# On the density of states near the Fermi level and defect formation energy of point defects in crystals that contain carbon

Listed below are the density of states near the Fermi level and defect formation energy of 12 point defects in crystals that contain carbon, each of them calculated at the PBEsol level with VASP 6.6.1.

```
crystal     crystal structure                                               defect  DOS within 0.4 eV of the Fermi level (states/eV per atom)  defect formation energy (eV)
Si2GeC                    R3m     C-on-Si antisite (next to 1 C), cell of 28 atoms                                                       0.09                           0.0
Si14GeC                  P3m1          Si vacancy (site 2 of 14), cell of 47 atoms                                                       0.14                           2.8
Si2GeSnC2                P3m1                    Cu interstitial, cell of 25 atoms                                                       0.17                           2.2
WMo2C3                  P-6m2                     N interstitial, cell of 25 atoms                                                       0.19                           3.8
Zr6CN5                   P2/m           Zr vacancy (site 2 of 4), cell of 23 atoms                                                       0.24                           4.3
HfTaC2                   R-3m                  Ta-on-Hf antisite, cell of 28 atoms                                                       0.27                           0.9
HfNbC2                   R-3m                          C vacancy, cell of 27 atoms                                                       0.28                           0.7
Hf4WC5                   R-3m           Hf vacancy (site 1 of 2), cell of 29 atoms                                                       0.28                           7.8
TiTa2NbC4                 R3m    Ti-on-Ta antisite (site 2 of 2), cell of 32 atoms                                                       0.33                          -0.9
Ta3Nb3C2N4                 Cm  C vacancy (next to 2 Nb and 4 Ta), cell of 35 atoms                                                       0.34                           1.4
Zr2SiC                 Pmc2_1                         Si vacancy, cell of 31 atoms                                                       0.40                           1.6
TiTaC                    Imma                    Ta interstitial, cell of 25 atoms                                                       0.57                           8.1
```

Of all the crystals listed, the Ta interstitial in TiTaC shows the highest defect formation energy (8.1 eV), while the lowest defect formation energy belongs to the Ti-on-Ta antisite in TiTa2NbC4 (-0.9 eV). For the crystals considered here, knowing the density of states near the Fermi level says little about the defect formation energy, as no consistent relation between them can be seen. The 3 crystals that contain niobium have a mean defect formation energy of 0.4 eV, while the remaining ones have a mean of 3.5 eV.